### Calculated formation energy and mean nearest-neighbour distance for crystals of space group Imm2 that contain phosphorus

I used MACE 0.3.16 with MACE-MPA-0+D3(BJ) to calculate the formation energy and mean nearest-neighbour distance of the 10 crystals of space group Imm2 that contain phosphorus in this table.

| crystal | formation energy (eV/atom) | mean nearest-neighbour distance (Å) |
|---|---|---|
| Al2B3PN4 | -0.873 | 1.732 |
| Al3PN2 | -1.093 | 1.977 |
| Al2GaP3 | -0.522 | 2.357 |
| Al2InAsP2 | -0.405 | 2.405 |
| AlGa2As2P | -0.389 | 2.410 |
| GaIn2P3 | -0.242 | 2.438 |
| Al3In2As4P | -0.326 | 2.472 |
| In5AsP4 | -0.180 | 2.566 |
| In5Sb2As2P | -0.111 | 2.643 |
| In3SbAsP | -0.115 | 2.646 |

As a rule in this table, a larger mean nearest-neighbour distance goes together with a higher formation energy. Al3PN2 and Al2B3PN4 go against this. Al3PN2 has the larger mean nearest-neighbour distance of the two, 1.977 Å compared with 1.732 Å, but its formation energy, -1.093 eV/atom, is lower than the -0.873 eV/atom of Al2B3PN4. The mean nearest-neighbour distance ranges from 1.732 Å for Al2B3PN4 to 2.646 Å for In3SbAsP.